## Table of maximum shift of a host atom and defect formation energy: point defects in crystals that contain silicon

The table lists the maximum shift of a host atom and defect formation energy of 13 point defects in crystals that contain silicon, calculated with PET-OMAD-S in UPET.

```
crystal,crystal structure,defect,max. shift of a host atom (Å),defect formation energy (eV)
W4Si7Ge,Amm2,"Si vacancy (site 5 of 5), cell of 23 atoms",0.159,2.575
W2Mo2Si7Ge,Pm,"Ge-on-Mo antisite (site 2 of 2), cell of 24 atoms",0.094,4.833
Si5GeC6,P3m1,"C-on-Ge antisite, cell of 48 atoms",0.301,2.052
W5Si6Ge4,Cm,"Ge vacancy (site 1 of 4), cell of 29 atoms",0.219,1.246
Nb10Si6C,P-31m,"Nb vacancy (site 3 of 3), cell of 33 atoms",0.104,3.566
Zr4HfTiSi4,P4/m,"Ti-on-Zr antisite, cell of 30 atoms",0.069,0.445
ZrTiSi2,Pmn2_1,"Si vacancy (next to 2 Si, 3 Ti and 4 Zr), cell of 31 atoms",0.117,2.540
Si7C,P-43m,"Cu interstitial, cell of 33 atoms",0.089,0.653
Ti3NbSi4,Pmmm,"Ti vacancy (site 3 of 3), cell of 31 atoms",0.187,1.787
Si5Sn2C,Cmm2,"Si vacancy (site 2 of 3), cell of 31 atoms",0.599,0.911
Si2GeC,Cm,"Si vacancy (site 1 of 6), cell of 35 atoms",1.080,0.611
Ti3TaSi4,Pmmm,"Ti vacancy (site 1 of 3), cell of 31 atoms",0.120,2.083
SiGe2,F222,"Si-on-Ge antisite (next to 2 Ge and 2 Si), −1% biaxial strain in the (110) plane, cell of 30 atoms",0.039,0.011
```

The maximum shift of a host atom does not follow the defect formation energy in any clear way here. The maximum shift of a host atom is largest for the Si vacancy in Si2GeC, at 1.080 Å, and smallest for the Si-on-Ge antisite in SiGe2, at 0.039 Å.

The energies given are those of neutral defects, taking atoms from or giving them to the pure elements.